Calculated minimum direct gaps of crystals that contain sulfur

This table holds calculated minimum direct gaps for 9 crystals that contain sulfur. The method is PBE, and the program is ABINIT 10.8.3. Structures were relaxed beforehand with rev-vdW-DF2. Mean atomic mass comes from the formula, not from the calculations.

| crystal | structure | mean atomic mass (u) | minimum direct gap (eV) |
|---|---|---|---|
| Pb8Se7S | Amm2 | 140.2 | 0.3 |
| ZnCdSeS | P-6m2 | 72.2 | 0.5 |
| ZnGeSeS | P-6m2 | 62.3 | 0.6 |
| W2Mo2Te7S | Pm | 123.7 | 0.8 |
| Ge8Se7S | Cm | 72.9 | 0.9 |
| ZnPbSeS | P-6m2 | 95.9 | 1.0 |
| ZnSnSeS | P-6m2 | 73.8 | 1.1 |
| WMoSe2S2 | P-6m2 | 83.6 | 1.1 |
| W2Se3S | P3m1 | 106.1 | 1.2 |

Of all entries, W2Se3S has the largest minimum direct gap (1.2 eV) and Pb8Se7S the smallest (0.3 eV). No clear link between minimum direct gap and mean atomic mass appears here. Averaged over the 3 crystals that contain tungsten, the minimum direct gap is 1.0 eV. Over the remaining crystals it is 0.7 eV. Minimum direct gap shows no steady trend down the group: ZnGeSeS 0.6 eV, ZnSnSeS 1.1 eV, ZnPbSeS 1.0 eV. Not all of these crystals are necessarily makeable, which these calculations cannot show. Some exist only on paper.